The table lists the band gaps of 9 crystals of two elements, calculated with PBE+D3(BJ) in PySCF. The geometries come from a prior relaxation with PBEsol. The mean atomic mass is not a calculated result but follows from the chemical formula.

```
crystal     structure  band gap (eV)  mean atomic mass (u)
GaN         rock salt            0.5                  41.9
InP          wurtzite            0.7                  72.9
CdS       zinc blende            1.1                  72.2
CaTe        rock salt            1.5                  83.8
AlAs      zinc blende            1.6                  51.0
SrS         rock salt            2.8                  59.8
Li2S     antifluorite            3.8                  15.3
AlN          wurtzite            4.3                  20.5
BN        zinc blende            4.5                  12.4
```

Across the table, a higher mean atomic mass generally occurs with a smaller band gap. Exceptions exist. One is CaTe, whose mean atomic mass of 83.8 u is higher than the 41.9 u of GaN, while its band gap of 1.5 eV is larger than the 0.5 eV of GaN. GaN sits at the bottom of the band gap range with 0.5 eV, and BN at the top with 4.5 eV.

As is usual for PBE+D3(BJ), the calculated band gaps are likely smaller than measured ones.